# Table of crystals of space group P-3m1 that contain tin with their elastic constant C13 and c-axis thermal expansion coefficient at 300 K

Calculations with PBEsol, run in VASP, provide the elastic constant C13 and c-axis thermal expansion coefficient at 300 K of the 8 crystals of space group P-3m1 that contain tin in the table below.

| crystal | C13 (GPa) | c-axis thermal expansion coefficient at 300 K (×10⁻⁶/K) |
|---|---|---|
| Si3Sn | 32 | 3.3 |
| SnPb2SeS2 | 45 | 16.6 |
| SnPb2Se3 | 42 | 17.6 |
| Sn3Te2S | 39 | 17.9 |
| SnPb2S3 | 47 | 18.5 |
| Sn3TeSe2 | 41 | 18.8 |
| Mg2SnS3 | 51 | 24.6 |
| Cd2SnS3 | 57 | 27.0 |

The lowest elastic constant C13 belongs to Si3Sn (32 GPa), the highest elastic constant C13 to Cd2SnS3 (57 GPa). In most cases, a crystal with a higher elastic constant C13 also shows a larger c-axis thermal expansion coefficient at 300 K. The tendency does not hold for SnPb2SeS2 and Sn3Te2S. Although SnPb2SeS2 has a higher elastic constant C13 (45 GPa against 39 GPa), its c-axis thermal expansion coefficient at 300 K is smaller than that of Sn3Te2S (16.6 ×10⁻⁶/K against 17.9 ×10⁻⁶/K). The mean elastic constant C13 is 48 GPa among the 5 crystals that contain sulfur, compared with 38 GPa among the others.